Listed here are 8 films with (110) faces that contain nickel together with their net spin moment per atom and surface energy, as calculated in SIESTA 5.4.2 at the PBE level.

```
crystal,crystal structure,film,net moment per atom (μB),surface energy (J/m²)
NiMoSi(110),half-Heusler,5.9 Å,0.00,1.65
VNiSi(110),half-Heusler,3.9 Å,0.34,2.11
NiPt(110),P4/mmm,9.6 Å,0.59,2.30
MnAl2Ni(110),P4/mmm,5.9 Å,0.77,1.90
MnNi2(110),I4/mmm,9.3 Å,1.60,2.23
FeNi(110),P4/mmm,10.7 Å,1.72,2.63
Fe3CoNi2(110),Pmmm,8.2 Å,1.87,2.40
MnCo2Ni(110),Pmm2,6.1 Å,1.90,2.30
```

MnCo2Ni(110) has the largest net spin moment per atom in the table, at 1.90 μB, while NiMoSi(110) has the smallest, at 0.00 μB. On the whole, the surface energy tends to be higher where the net spin moment per atom is larger. Compare MnCo2Ni(110) and FeNi(110): the net spin moment per atom is larger for MnCo2Ni(110) (1.90 μB as opposed to 1.72 μB), yet the surface energy of MnCo2Ni(110) is lower, at 2.30 J/m² against 2.63 J/m².